Here are 11 crystals that contain indium. Their mean nearest-neighbour distance, density and formation energy were calculated with PBE in CP2K 2026.2. Only the mean atomic mass is not a calculated value. It follows from the formula. Expect slightly too large volumes from PBE, and correspondingly slightly low densities.

\begin{tabular}{lrrrr}
\hline
crystal & mean nearest-neighbour distance (Å) & density (g/cm³) & formation energy (eV/atom) & mean atomic mass (u) \\
\hline
LaInRh2Sn (I4mm) & 2.809 & 8.349 & -0.528 & 115.65 \\
In2O3 (R-3c) & 2.167 & 6.863 & -1.481 & 55.53 \\
In2O3 (Ia-3) & 2.180 & 6.668 & -1.514 & 55.53 \\
In2Cd2O5 (P6\_3/mmc) & 2.196 & 6.363 & -1.211 & 59.38 \\
Ti3In (P6\_3/mmc) & 2.929 & 5.880 & -0.133 & 64.61 \\
MgIn2O4 (spinel) & 2.119 & 5.571 & -1.804 & 45.42 \\
GaInSbAs (P222\_1) & 2.634 & 5.255 & -0.190 & 95.31 \\
In4Sb2AsP (P222) & 2.718 & 5.172 & -0.149 & 101.09 \\
Al2In5SbAs6 (Imm2) & 2.639 & 4.922 & -0.275 & 85.67 \\
Ti2InS3 (P-3m1) & 2.615 & 4.334 & -1.146 & 51.12 \\
Li3In (I4/mmm) & 2.970 & 3.019 & -0.248 & 33.91 \\
\hline
\end{tabular}

The mean nearest-neighbour distance ranges from 2.119 Å for MgIn2O4 to 2.970 Å for Li3In. Where the mean nearest-neighbour distance is larger, the formation energy is mostly higher as well. LaInRh2Sn breaks the pattern relative to GaInSbAs, with a larger mean nearest-neighbour distance (2.809 Å vs 2.634 Å) but a lower formation energy (−0.528 eV/atom vs −0.190 eV/atom).